# Mean nearest-neighbour distance, maximum zone-centre phonon frequency without LO shift and formation energy for crystals of space group P-6m2

For 9 crystals of space group P-6m2, the mean nearest-neighbour distance, maximum zone-centre phonon frequency without LO shift and formation energy were calculated in UPET at the PET-OMat-S+D3(BJ) level and are listed in the table.

```
crystal  mean nearest-neighbour distance (Å)  max. phonon at Γ, no LO shift (cm⁻¹)  formation energy (eV/atom)
Ba3Se2S                               3.2507                                 238.2                     −2.0686
B6PN5                                 1.5315                                1763.8                     −0.5533
In2SeS                                2.5991                                 270.8                     −0.5407
MoSnS4                                2.4990                                 413.0                     −0.5272
GaInSe2                               2.5600                                 285.7                     −0.5056
MoTeSe                                2.6237                                 337.1                     −0.4589
CsZnP                                 2.8175                                 308.3                     −0.3907
B2PN                                  1.6855                                1333.7                      0.1489
InBAsN                                2.0139                                 692.5                      0.5053
```

There is a general tendency for the maximum zone-centre phonon frequency without LO shift to be lower in crystals where the mean nearest-neighbour distance is larger. An exception appears with MoTeSe, whose mean nearest-neighbour distance of 2.6237 Å exceeds that of GaInSe2 (2.5600 Å). Its maximum zone-centre phonon frequency without LO shift, 337.1 cm⁻¹, is nevertheless higher than that of GaInSe2, 285.7 cm⁻¹.

Among the 3 crystals that contain boron, the maximum zone-centre phonon frequency without LO shift averages 1263.3 cm⁻¹. The other crystals average 308.9 cm⁻¹. The maximum zone-centre phonon frequency without LO shift is highest for B6PN5 and lowest for Ba3Se2S, with values of 1763.8 cm⁻¹ and 238.2 cm⁻¹.